**Computed transverse speed of sound and density of states at the Fermi level for crystals with the fcc structure**

The table reports transverse speed of sound and density of states at the Fermi level for 6 crystals with the fcc structure. These values were not measured but calculated, with PBE in CP2K 2026.2.

```
crystal,transverse speed of sound (km/s),DOS at the Fermi level (states/eV per atom)
Au,1.070,0.29
Ag,1.681,0.27
Hf,1.910,1.48
Ir,3.206,0.95
Ni,3.255,1.65
Rh,3.594,1.37
```

In most cases, the transverse speed of sound is higher where the density of states at the Fermi level is higher. An exception to this tendency is provided by Au and Ag: Au has the higher density of states at the Fermi level of the two (0.29 states/eV per atom against 0.27 states/eV per atom), yet its transverse speed of sound (1.070 km/s) is lower than that of Ag (1.681 km/s). The density of states at the Fermi level is highest for Ni (1.65 states/eV per atom) and lowest for Ag (0.27 states/eV per atom).